## Films with (0001) faces that contain oxygen: minimum direct gap and ionisation energy

Data: minimum direct gap and ionisation energy of 10 films with (0001) faces that contain oxygen, each value calculated in VASP with PBEsol. Before these calculations, the structures were relaxed with PBE.

| crystal | crystal structure | film | minimum direct gap (eV) | ionisation energy (eV) |
|---|---|---|---|---|
| SiO2(0001) | P3_121 | 7.3 Å | 3.53 | 8.5 |
| GeO2(0001) | P3_221 | 5.8 Å | 1.85 | 8.2 |
| Sc2O3(0001) | R-3c | 9.6 Å | 4.21 | 8.1 |
| SnO2(0001) | P3_221 | 6.4 Å | 1.49 | 8.0 |
| Al2O3(0001) | R-3c | 6.6 Å | 4.92 | 6.9 |
| LiTaO3(0001) | R-3 | 19.3 Å | 4.44 | 6.8 |
| ScInO3(0001) | R-3 | 19.4 Å | 2.74 | 6.1 |
| Ge5S4O6(0001) | – | 10 Å, S at the surface | 1.87 | 5.5 |
| Rh2O3(0001) | R-3c | 14.0 Å | 0.41 | 5.0 |
| Y2O3(0001) | R-3c | 12.7 Å | 2.48 | 3.5 |

The largest minimum direct gap belongs to Al2O3(0001) (4.92 eV), the smallest minimum direct gap to Rh2O3(0001) (0.41 eV). In this table, the ionisation energy and the minimum direct gap show no clear relation. Compare Sc2O3(0001) and SnO2(0001): ionisation energy 8.1 eV and 8.0 eV, minimum direct gap 4.21 eV and 1.49 eV. The first pair is close, the second is not.